# Table of mean nearest-neighbour distance and minimum direct gap for sheets that contain tellurium

This table lists the mean nearest-neighbour distance and minimum direct gap of 9 sheets that contain tellurium, which I calculated with rev-vdW-DF2 in VASP 6.6.1.

```
crystal              form  mean nearest-neighbour distance (Å)  minimum direct gap (eV)
Ge2BiSb3Te8  single layer                                2.975                    0.558
Sb6Te7Se2    single layer                                2.937                    0.913
Sb4Te4SeS    single layer                                2.910                    0.882
Sb4Te3Se3        2 layers                                2.909                    0.364
WMoTe4       single layer                                2.730                    1.111
Ge2Sn2TeSe3      2 layers                                2.710                    0.556
PtTeSe       single layer                                2.604                    1.240
WMoTe2Se2    single layer                                2.602                    1.278
Al2TeSe      single layer                                2.564                    1.874
```

In this table Al2TeSe reaches the largest minimum direct gap, 1.874 eV, while Sb4Te3Se3 has the smallest minimum direct gap, 0.364 eV. On the whole, a larger mean nearest-neighbour distance goes with a smaller minimum direct gap in this table. Against this tendency, the minimum direct gap of Sb6Te7Se2 (0.913 eV) is larger than that of Ge2Sn2TeSe3 (0.556 eV), although Sb6Te7Se2 has a larger mean nearest-neighbour distance (2.937 Å against 2.710 Å).